**Table of Fermi velocity and density of states near the Fermi level: crystals of two elements**

This table collects 7 crystals of two elements. Their Fermi velocity and density of states near the Fermi level were calculated with GPAW at the LDA level. The structures used here were relaxed beforehand with r2SCAN. Unlike the other columns, the mean atomic mass is worked out from the formula alone.

<table>
<tr><th>crystal</th><th>mean atomic mass (u)</th><th>mean Fermi velocity (×10⁵ m/s)</th><th>DOS within 0.2 eV of the Fermi level (states/eV per atom)</th></tr>
<tr><td>TaIr3 (Cu3Au type)</td><td>189.40</td><td>5.876</td><td>0.390</td></tr>
<tr><td>Ta3Ru (P4/mmm)</td><td>160.98</td><td>5.039</td><td>0.478</td></tr>
<tr><td>PtSb (rock salt)</td><td>158.42</td><td>11.345</td><td>0.476</td></tr>
<tr><td>ZnAg (CsCl type)</td><td>86.62</td><td>14.167</td><td>0.243</td></tr>
<tr><td>AlPd3 (Cu3Au type)</td><td>86.56</td><td>3.458</td><td>0.821</td></tr>
<tr><td>NbCo (WC type)</td><td>75.92</td><td>2.988</td><td>1.435</td></tr>
<tr><td>TaB2 (P6/mmm)</td><td>67.52</td><td>9.057</td><td>0.320</td></tr>
</table>

As a rule of thumb for this set, the higher the Fermi velocity, the lower the density of states near the Fermi level, with some exceptions. One exception is PtSb. Its Fermi velocity is higher than that of TaIr3 (11.345 ×10⁵ m/s against 5.876 ×10⁵ m/s), yet its density of states near the Fermi level is higher (0.476 states/eV per atom against 0.390 states/eV per atom). The Fermi velocity spans from 2.988 ×10⁵ m/s for NbCo up to 14.167 ×10⁵ m/s for ZnAg.